This table holds transverse speed of sound, shear modulus and volume per atom of 16 crystals that contain silicon, each computed with PBEsol using the unnamed code.

```
crystal,structure,transverse speed of sound (km/s),shear modulus (GPa),volume per atom (Å³)
CrSi2,P6_422,5.69,167,11.585
ZrSi2N3,P-3m1,5.40,165,9.241
Si11C,P3m1,4.94,59,18.418
SnSiO4,P-42_1m,4.67,129,9.887
SiGeO4,F-43m,4.10,40,18.912
ZrVSiC,P4/mmm,4.01,89,13.662
Si6GeSn,Cm,3.93,53,21.831
Ti2CoNi2Si4,P3m1,3.73,72,13.606
ZrHf3Si8,Cm,3.71,101,15.978
Fe6SiGeB,P-6,3.53,96,10.680
CaSiF6,Fm-3m,3.36,28,15.224
Si2Sn,Cm,3.30,43,24.320
SiGe3Sn2,P3m1,2.63,35,26.043
NiSiGe,P4/mmm,2.60,42,14.117
Nb2Si,CdI2 type,2.51,43,17.226
Ni3PtSi4Ge4,I4/mmm,2.29,38,14.856
```

Where the volume per atom is larger, the shear modulus is lower in most cases. Not every pair follows this. For Si2Sn the volume per atom is 24.320 Å³, for CaSiF6 it is 15.224 Å³, yet the shear modulus of Si2Sn, at 43 GPa, is higher than the 28 GPa of CaSiF6. Likewise, Si6GeSn has a larger volume per atom than Ni3PtSi4Ge4 (21.831 Å³ against 14.856 Å³) while its shear modulus (53 GPa) is higher than that of Ni3PtSi4Ge4 (38 GPa). The 4 crystals that contain tin have a mean volume per atom of 20.520 Å³. The others average 14.459 Å³. The volume per atom ranges from 9.241 Å³ for ZrSi2N3 to 26.043 Å³ for SiGe3Sn2.

Caveat: the calculations say nothing on whether all these crystals can be made, and some are paper crystals only.